### Band gaps of crystals of space group R-3m that contain tellurium

Here we have calculated the band gaps for 7 crystals of space group R-3m that contain tellurium, using TPSS as the method and VASP as the program, and collected the results in a table. For these calculations we started from crystal structures that had been relaxed with PBE. We should keep in mind that the mean atomic mass is fixed by the formula and is therefore not a calculated result.

```
crystal  band gap (eV)  mean atomic mass (u)
TlBiTe2           0.43                167.14
LuTlTe2           0.70                158.64
Pb2TeSe           0.69                155.24
TlSbTe2           0.20                145.34
ZnPbTe2           0.00                131.94
ZnSnTe2           0.00                109.82
ZnCdTe2           0.00                108.25
```

It can also help to split the table into groups. The 3 crystals that contain zinc have a mean band gap of 0.00 eV, while the rest have a mean of 0.51 eV. As a rule of thumb for this table, a larger band gap mostly comes with a higher mean atomic mass, even if not every pair of crystals follows it. Not every pair follows the trend, however. LuTlTe2 has a larger band gap than TlBiTe2, with 0.70 eV compared with 0.43 eV, but its mean atomic mass of 158.64 u is lower than the 167.14 u of TlBiTe2.